Calculated values of density and volume per atom are reported here for 8 crystals of space group Pm-3m that contain beryllium. They were obtained with VASP 6.6.1 at the PBE level. The mean atomic mass is fixed by the chemical formula and is therefore not a result of the calculations.

| crystal | mean atomic mass (u) | density (g/cm³) | volume per atom (Å³) |
|---|---|---|---|
| Be3BiAs | 62.19 | 4.98 | 20.74 |
| Be2C3 | 10.81 | 2.10 | 8.55 |
| Be3CdSe | 43.68 | 4.23 | 17.14 |
| ZnBe3Se | 34.28 | 3.76 | 15.15 |
| Be3AgS4 | 32.89 | 3.83 | 14.27 |
| Be7Te | 23.84 | 1.68 | 23.52 |
| Be3PdCl3 | 34.26 | 3.70 | 15.36 |
| Be | 9.01 | 1.46 | 10.28 |

- On the whole, the mean atomic mass tends to be higher where the density is higher.
- Be2C3 and Be7Te depart from this trend: Be2C3 has the higher density (2.10 g/cm³ against 1.68 g/cm³), yet its mean atomic mass is lower (10.81 u against 23.84 u).
- Be7Te has heavier atoms than Be2C3 but is nonetheless less dense. The explanation lies in the volume per atom, 23.52 Å³ against 8.55 Å³, as density is obtained by dividing the mean atomic mass by this volume.